We calculated the lattice parameter a, density and lattice parameter b of 6 crystals of space group C222 that contain ruthenium with MACE-MPA-0. The calculations were run in MACE. The results are in the table. Unlike the other columns, the mean atomic mass is not calculated. It is taken from the formula.

```
crystal        mean atomic mass (u)  a (Å)  density (g/cm³)   b (Å)
Zr2Ni2PtRuSi4                    71  5.403            7.950  10.108
Hf2TiRuO8                        53  5.609            6.634  10.052
Hf2CoRu3Si4                      83  5.679            9.094   9.414
Al8Cu2PtRu                       53  5.116            5.729   8.515
Ta4Al11Ru                        70  5.377            7.551   8.509
Al8Cu3Ru                         42  5.067            4.641   8.481
```

In most cases, a larger lattice parameter b goes with a larger lattice parameter a. There may be exceptions. Zr2Ni2PtRuSi4 does not fit the trend when compared with Hf2CoRu3Si4. It has the larger lattice parameter b of the two (10.108 Å and 9.414 Å). However, its lattice parameter a is smaller (5.403 Å and 5.679 Å). The mean lattice parameter b is 8.502 Å for the 3 crystals that contain aluminium. It is 9.858 Å for the other crystals.